For 14 crystals of space group P4/m I calculated the density and volume per atom with PET-OMAD-S, using UPET, and collected the results below. Mean atomic mass is listed for reference. It follows from the formula.

| crystal | density (g/cm³) | volume per atom (Å³) | mean atomic mass (u) |
|---|---|---|---|
| SrScB4C4 | 3.677 | 10.109 | 22.39 |
| SrTiB4C4 | 3.904 | 9.645 | 22.68 |
| Li2TaPO6 | 5.631 | 9.489 | 32.18 |
| Li2TaVO6 | 5.472 | 10.372 | 34.18 |
| Na8PtIrO8 | 4.895 | 13.176 | 38.85 |
| Li2WSnO6 | 6.087 | 11.251 | 41.24 |
| Li2TaSbO6 | 6.090 | 11.251 | 41.26 |
| Na2TaNbO6 | 5.803 | 11.899 | 41.58 |
| BaSrCa8 | 2.098 | 43.192 | 54.56 |
| Sr2NbWO6 | 7.137 | 12.749 | 54.80 |
| Ni8WMo | 11.044 | 11.266 | 74.93 |
| La4InSi4Sn | 6.189 | 24.188 | 90.15 |
| Y4AlPd4Bi | 7.928 | 21.308 | 101.73 |
| Y4GaPd4Bi | 8.301 | 21.205 | 106.00 |

There is a rough trend. A higher mean atomic mass usually comes with a larger volume per atom. This does not hold for Ni8WMo and Na8PtIrO8, though: the mean atomic mass of Ni8WMo is higher (74.93 u compared with 38.85 u), yet its volume per atom is smaller than that of Na8PtIrO8 (11.266 Å³ compared with 13.176 Å³). The volume per atom runs from 9.489 Å³ for Li2TaPO6 up to 43.192 Å³ for BaSrCa8. BaSrCa8 and Sr2NbWO6 are close in mean atomic mass, 54.56 u against 54.80 u. In volume per atom they sit well apart, 43.192 Å³ against 12.749 Å³.